# Calculated mean nearest-neighbour distance and Debye temperature of crystals of two elements

We calculated the mean nearest-neighbour distance and Debye temperature of 10 crystals of two elements with RPBE. The calculations used SIESTA. The table gives the results. The mean atomic mass follows directly from the composition. It is not computed.

| crystal | structure | mean nearest-neighbour distance (Å) | mean atomic mass (u) | elastic Debye temperature (K) |
|---|---|---|---|---|
| CoAg | WC type | 2.7553 | 83.4 | 288.23 |
| GaAs | Pa-3 | 2.4897 | 72.3 | 313.80 |
| GaAs | zinc blende | 2.5373 | 72.3 | 327.40 |
| CdSe | zinc blende | 2.7079 | 95.7 | 175.20 |
| AlIr | CsCl type | 2.6219 | 109.6 | 367.34 |
| HfN | WC type | 2.3213 | 96.2 | 457.40 |
| InAs | Pa-3 | 2.6873 | 94.9 | 224.67 |
| NiSi2 | fluorite | 2.3780 | 38.3 | 439.01 |
| SiO2 | rutile | 1.7836 | 20.0 | 1134.88 |
| SnC | zinc blende | 2.2321 | 65.4 | 453.69 |

- For Debye temperature, SiO2 stands at the top with 1134.88 K. CdSe stands at the bottom with 175.20 K.
- In most cases, a larger mean nearest-neighbour distance goes with a lower Debye temperature.
- Compare AlIr with GaAs (Pa-3). The mean nearest-neighbour distance of AlIr is larger, at 2.6219 Å against 2.4897 Å. But its Debye temperature is higher, at 367.34 K against 313.80 K.